Crystals that contain tungsten, calculated shear modulus and bulk modulus

For 14 crystals that contain tungsten, the shear modulus and bulk modulus given below were calculated with PET-OMat-S, using UPET 0.3.1.

| crystal | structure | shear modulus (GPa) | bulk modulus (GPa) |
|---|---|---|---|
| Li2HfWO6 | R3 | 92.17 | 129.5 |
| Ti3WSi8 | Amm2 | 82.68 | 139.5 |
| WSi2 | P6_222 | 129.83 | 214.4 |
| Nb2IrWO8 | Cmm2 | 82.09 | 217.7 |
| Nb3W4 | Cm | 75.90 | 238.0 |
| TaW3 | Ama2 | 101.68 | 257.3 |
| TaW2Mo | F-43m | 105.42 | 259.6 |
| ZrTi2WN4 | P-3m1 | 150.93 | 264.4 |
| Ti3VWC5 | R3m | 179.00 | 269.4 |
| W4Mo3 | C2/m | 131.66 | 274.6 |
| HfWCN | R3m | 152.87 | 293.4 |
| CrWN | P4/nmm | 129.87 | 309.1 |
| Ta2Nb2WMoC3N3 | Cm | 162.54 | 319.4 |
| Ta4WMo3N8 | C2/m | 208.09 | 342.7 |

In general, the bulk modulus is higher where the shear modulus is higher. Li2HfWO6 departs from this tendency: its shear modulus is higher than that of Nb3W4 (92.17 GPa against 75.90 GPa), yet its bulk modulus is lower (129.5 GPa against 238.0 GPa). Although their shear modulus is almost equal, 129.83 GPa for WSi2 and 129.87 GPa for CrWN, the two differ clearly in bulk modulus: 214.4 GPa against 309.1 GPa.